Calculated elastic constants C44 for crystals of space group P-3m1

The table below covers 8 crystals of space group P-3m1. Its columns give the elastic constants C44. None of these values was measured. They come from MACE-MPA-0 calculations in MACE 0.3.16. The mean atomic mass is not a calculated result. It follows from the formula.

| crystal | mean atomic mass (u) | C44 (GPa) |
|---|---|---|
| CrAuTe2 | 126 | 4.05 |
| CsLiI2 | 98 | 5.88 |
| ScGa3Cu4O8 | 40 | 22.46 |
| Au2PdSn3 | 143 | 23.68 |
| Pb6SeS5 | 124 | 35.50 |
| Ti2NbO6 | 32 | 129.72 |
| YSc2N3 | 37 | 145.41 |
| Ti2CrN3 | 32 | 157.13 |

In most cases a higher elastic constant C44 goes with a lower mean atomic mass. Compare Au2PdSn3 with CsLiI2. The elastic constant C44 is 23.68 GPa for Au2PdSn3 and 5.88 GPa for CsLiI2. By the tendency, you would expect the opposite of what we find: the mean atomic mass of Au2PdSn3 is higher, 143 u against 98 u.